Comparison of films with (0001) faces by calculated electron affinity, minimum direct gap and surface energy

The electron affinity, minimum direct gap and surface energy of 10 films with (0001) faces are listed in the table below. All values were calculated with PBE in CP2K.

```
crystal       crystal structure    film  electron affinity (eV)  minimum direct gap (eV)  surface energy (J/m²)
SiO2(0001)               P3_221  14.7 Å                     4.8                      3.6                    2.2
Al2O3(0001)                R-3c  13.1 Å                     1.8                      4.8                    1.6
Rh2O3(0001)                R-3c   9.4 Å                     4.6                      0.4                    1.2
In2O3(0001)                R-3c  14.8 Å                     5.3                      1.1                    1.1
MgSiO3(0001)                R-3   9.1 Å                     0.8                      4.5                    1.0
AlGaO3(0001)                R-3   8.9 Å                     3.1                      3.5                    1.0
Ga2O3(0001)                R-3c   9.0 Å                     4.4                      2.6                    0.9
La2O3(0001)               P-3m1  18.1 Å                     1.6                      4.1                    0.7
GeO2(0001)               P3_221  11.4 Å                     5.0                      3.6                    0.5
Te(0001)                 P3_221   6.0 Å                     5.2                      0.9                    0.2
```

An inverse relation between electron affinity and minimum direct gap is seen: the crystals with a larger electron affinity mostly show a smaller minimum direct gap. One deviation is seen for GeO2(0001) compared with Ga2O3(0001): the electron affinity is larger for GeO2(0001) (5.0 eV) than for Ga2O3(0001) (4.4 eV), whereas the minimum direct gap of GeO2(0001) (3.6 eV) is larger than that of Ga2O3(0001) (2.6 eV). The tendency is also broken by In2O3(0001) and Rh2O3(0001). The electron affinity of In2O3(0001) (5.3 eV) is larger than that of Rh2O3(0001) (4.6 eV), but the minimum direct gap of In2O3(0001) (1.1 eV) is larger than the 0.4 eV reported for Rh2O3(0001). The largest electron affinity in the table is found for In2O3(0001) (5.3 eV), and the smallest electron affinity for MgSiO3(0001) (0.8 eV).